### Net spin moment per atom and density of states at the Fermi level calculated for crystals that contain iron

For 8 crystals that contain iron, the net spin moment per atom and density of states at the Fermi level were calculated with r2SCAN using VASP and are given below. Structural relaxation was done separately, with PBE, before these calculations. The mean atomic mass is not a calculated result but follows directly from the formula.

```
crystal,structure,net moment per atom (μB),DOS at the Fermi level (states/eV per atom),mean atomic mass (u)
SrZrFe4,F-43m,1.259,0.97,67
Mn2Fe3,C2/m,1.786,0.90,55
FeCoNi,I4mm,1.791,0.90,58
Fe4Si3Ge,R3,0.557,0.68,48
Fe3Pt2,Immm,1.995,0.68,112
Fe4C,Pm-3m,2.079,0.65,47
LaFeBiO,P4/nmm,0.767,0.45,105
Fe3Cu3Sn2,P-6m2,0.964,0.42,74
```

No clear link between the density of states at the Fermi level and the mean atomic mass is apparent in these data. Of the crystals listed, SrZrFe4 has the highest density of states at the Fermi level (0.97 states/eV per atom) and Fe3Cu3Sn2 the lowest (0.42 states/eV per atom).